## Results for crystals that contain tin: effective hole mass and minimum direct gap

The table below lists the effective hole mass and minimum direct gap of 8 crystals that contain tin, as calculated with r2SCAN in GPAW. The mean atomic mass is included for reference. It is determined by the formula, not by the calculations. Calculations of this kind do not establish whether all of these crystals can be made, and some of them exist only on paper.

```
crystal     structure  mean atomic mass (u)  hole mass (mₑ)  minimum direct gap (eV)
Ti2SiSnO8        Imm2                    31             1.7                      2.1
HfTiSn2O6        Amm2                    56             0.5                      2.2
Si14GeSn        P-42m                    37             0.2                      0.5
Si7SnC8            Pm                    26             0.6                      2.0
Hf3SnO8         Pm-3m                    65             0.9                      1.2
Ba3Sn2       P4_32_12                   130             0.8                      0.8
HfSn3O8            P2                    55             2.4                      3.1
MgCdGeSnO6         R3                    42             1.9                      2.3
```

The effective hole mass ranges from 0.2 mₑ for Si14GeSn to 2.4 mₑ for HfSn3O8. The data indicate that minimum direct gap and effective hole mass tend to increase together. A larger minimum direct gap is mostly accompanied by a larger effective hole mass. This does not hold for HfTiSn2O6 and Hf3SnO8. The minimum direct gap is 2.2 eV for HfTiSn2O6 and 1.2 eV for Hf3SnO8, whereas the effective hole mass is 0.5 mₑ for HfTiSn2O6 and 0.9 mₑ for Hf3SnO8, so that the effective hole mass of HfTiSn2O6 is smaller.